Calculated lattice parameter a, transverse speed of sound, Fermi velocity and Young's modulus for crystals with the Heusler structure

Below you will find 10 crystals with the Heusler structure, each with its lattice parameter a, transverse speed of sound, Fermi velocity and Young's modulus as calculated in GPAW 26.7.0 with LDA.

```
crystal  a (Å)  transverse speed of sound (km/s)  mean Fermi velocity (×10⁵ m/s)  Young's modulus (GPa)
MnCrAl2   5.85                             3.832                            3.27                  204.1
Al2NiCu   5.75                             3.378                           10.54                  184.9
Ru2SiGe   5.88                             3.213                            8.67                  272.9
ScAlCu2   6.06                             3.117                            5.67                  150.7
ScNi2Sn   6.10                             2.714                            3.80                  161.2
HfAlCu2   6.08                             2.417                            7.73                  153.9
NbAlCu2   5.99                             2.404                            3.04                  122.5
TiTaMo2   6.27                             2.128                            5.23                  143.1
HfZnCu2   6.02                             2.094                            6.22                  135.0
TiTaNb2   6.45                             1.601                            4.29                   75.4
```

The Young's modulus ranges from 75.4 GPa for TiTaNb2 up to 272.9 GPa for Ru2SiGe. On the whole, the Young's modulus goes up with the transverse speed of sound: where the transverse speed of sound is higher, the Young's modulus is mostly higher too. An example that does not fit is MnCrAl2, whose transverse speed of sound of 3.832 km/s is higher than the 3.213 km/s of Ru2SiGe, while its Young's modulus, at 204.1 GPa, is lower than the 272.9 GPa of Ru2SiGe.